**Crystals that contain yttrium: mean nearest-neighbour distance and maximum zone-centre phonon frequency without LO shift**

The following table collects calculated mean nearest-neighbour distance and maximum zone-centre phonon frequency without LO shift for 6 crystals that contain yttrium. We obtain them with AM05 in Quantum ESPRESSO. Unlike the other columns, the mean atomic mass comes from the formula alone, not from the calculations.

```
crystal            mean atomic mass (u)  mean nearest-neighbour distance (Å)  max. phonon at Γ, no LO shift (cm⁻¹)
YMg (CsCl type)                    56.6                                3.268                                 229.1
YH2 (fluorite)                     30.3                                2.234                                1109.7
YInAu2 (Heusler)                  149.4                                2.983                                 152.3
Cs2LiYCl6 (Fm-3m)                  57.4                                2.844                                 272.2
LiYRhSb (F-43m)                    80.1                                2.842                                 349.3
LuYO3 (P3m1)                       62.4                                2.216                                 515.4
```

In most cases, a crystal with a larger mean nearest-neighbour distance shows a lower maximum zone-centre phonon frequency without LO shift. Compare YMg with YInAu2: the mean nearest-neighbour distance is 3.268 Å for YMg and 2.983 Å for YInAu2, while the maximum zone-centre phonon frequency without LO shift is 229.1 cm⁻¹ and 152.3 cm⁻¹. So the crystal with the larger mean nearest-neighbour distance here has the higher maximum zone-centre phonon frequency without LO shift. The lowest maximum zone-centre phonon frequency without LO shift belongs to YInAu2 (152.3 cm⁻¹), the highest maximum zone-centre phonon frequency without LO shift to YH2 (1109.7 cm⁻¹).